## Electron affinity, ionisation energy and minimum direct gap of films with (001) faces

Calculations with PBE+D3(BJ), carried out in GPAW, yielded the electron affinity, ionisation energy and minimum direct gap of the 9 films with (001) faces shown in the table. The structures used had been relaxed beforehand with PBEsol.

```
crystal         crystal structure    film  electron affinity (eV)  ionisation energy (eV)  minimum direct gap (eV)
NaPF6(001)                  Fm-3m   3.9 Å                     2.0                     9.1                      7.1
SiO2(001)                P4_12_12  10.6 Å                     4.3                     8.1                      3.8
SiGeO4(001)                P2_1/c   4.7 Å                     3.7                     8.0                      4.3
GeSnO4(001)                P2_1/c   9.8 Å                     6.6                     7.5                      0.9
GeO2(001)                  rutile  11.6 Å                     6.2                     6.7                      0.5
CaBr2(001)                   Pnnm   8.6 Å                     2.3                     6.7                      4.5
GaInO3(001)                  C2/m  11.8 Å                     6.0                     6.5                      0.6
Na2CdSnS4(001)              I-42m   9.9 Å                     5.7                     6.1                      0.4
LiSbS2(001)                  C2/c   5.5 Å                     3.9                     4.6                      0.7
```

As a rule, crystals whose minimum direct gap is larger have a smaller electron affinity. One departure is seen for GeSnO4(001), whose minimum direct gap of 0.9 eV is larger than the 0.4 eV of Na2CdSnS4(001), while its electron affinity of 6.6 eV is larger than the 5.7 eV of Na2CdSnS4(001). Values of electron affinity extend from 2.0 eV, calculated for NaPF6(001), up to 6.6 eV, calculated for GeSnO4(001). The 5 crystals that contain oxygen have a mean electron affinity of 5.4 eV, against 3.5 eV for the remaining ones.